Formation energy, volume per atom and density calculated for crystals of four elements

Below are the calculated formation energy, volume per atom and density of 18 crystals of four elements. All values come from PBE+D3 calculations in SIESTA.

```
crystal       structure  formation energy (eV/atom)  volume per atom (Å³)  density (g/cm³)
Al2GaIn2Sb5         R3m                       -0.14                32.305            4.945
Al2In3Sb3As2        R3m                       -0.17                30.808            4.924
Ga5InSb3As3          Cm                       -0.21                27.664            5.270
InBi2SbTe6           Pm                       -0.24                33.751            6.987
BiSbTe2Se        P2_1/m                       -0.27                31.707            6.964
AlGa4As4P         I-4m2                       -0.41                22.991            4.598
Al4SbAs2P            Pm                       -0.42                24.296            3.507
Al4SbAsP2            Cm                       -0.44                23.570            3.228
In8Te3Se3S2          Pm                       -0.49                32.162            5.171
Mg3Cd4Te6Se          Cm                       -0.60                33.423            4.852
Ba2H3Se6N         P-62m                       -0.60                24.119            4.392
Zn2SiGeN4            Pc                       -0.67                11.093            5.380
ZnCdP2O6             R3                       -1.53                14.283            3.903
MgZn2CdO4        I4/mmm                       -1.67                10.907            6.308
Sr2H3NO6          P-62m                       -1.72                11.308            3.527
NaLiICl             R3m                       -1.76                24.903            3.205
MgZnGe2O6            R3                       -1.99                10.225            5.375
AlGaIn2O6            R3                       -2.02                10.971            6.392
```

In this set, MgZnGe2O6 has the smallest volume per atom, 10.225 Å³, and InBi2SbTe6 the largest, 33.751 Å³. The formation energy and the volume per atom tend to rise together: a higher formation energy usually comes with a larger volume per atom.

Ga5InSb3As3 and Mg3Cd4Te6Se run against this tendency. The formation energy is -0.21 eV/atom for Ga5InSb3As3 and -0.60 eV/atom for Mg3Cd4Te6Se, but the volume per atom of Ga5InSb3As3, 27.664 Å³, is smaller than that of Mg3Cd4Te6Se, 33.423 Å³. Another case is AlGa4As4P, whose formation energy (-0.41 eV/atom) is higher than that of NaLiICl (-1.76 eV/atom), while its volume per atom (22.991 Å³) is smaller than that of NaLiICl (24.903 Å³). Crystals that contain oxygen, 5 in this table, reach a mean volume per atom of 11.539 Å³. The remaining crystals have a mean of 27.138 Å³.